### Density of states near the Fermi level, mean nearest-neighbour distance, formation energy and density of crystals that contain niobium

r2SCAN calculations in VASP gave the density of states near the Fermi level, mean nearest-neighbour distance, formation energy and density listed here for 12 crystals that contain niobium.

| crystal | structure | DOS within 0.2 eV of the Fermi level (states/eV per atom) | mean nearest-neighbour distance (Å) | formation energy (eV/atom) | density (g/cm³) |
|---|---|---|---|---|---|
| TaNb3AsP3 | Cm | 0.122 | 2.54 | −0.995 | 8.0 |
| Hf4NbC3N2 | Imm2 | 0.247 | 2.25 | −1.455 | 12.2 |
| TiNbC2 | R-3m | 0.302 | 2.20 | −0.906 | 6.4 |
| SrNb2SnO6 | P4/mmm | 0.339 | 2.18 | −2.595 | 6.1 |
| NbSi2 | P6_422 | 0.351 | 2.57 | −0.534 | 5.7 |
| Nb2GaC | P6_3/mmc | 0.417 | 2.34 | −0.640 | 7.7 |
| SrNbAl2O6 | R32 | 0.457 | 1.95 | −2.936 | 5.4 |
| Nb2MoN3 | P-3m1 | 0.512 | 2.18 | −0.819 | 8.5 |
| Ta2NbP3 | P-3m1 | 0.596 | 2.52 | −0.549 | 9.4 |
| NbNi6Mo | P-6m2 | 0.659 | 2.50 | −0.135 | 9.5 |
| Nb3Pd4 | I4/mmm | 0.740 | 2.72 | −0.339 | 10.3 |
| Nb2NiPt | P2/m | 0.942 | 2.67 | −0.390 | 12.0 |

In most cases, a crystal with a larger mean nearest-neighbour distance also has a higher formation energy. Compare TaNb3AsP3 and Nb2GaC: the mean nearest-neighbour distance of TaNb3AsP3 is larger (2.54 Å against 2.34 Å), but its formation energy is lower (−0.995 eV/atom against −0.640 eV/atom).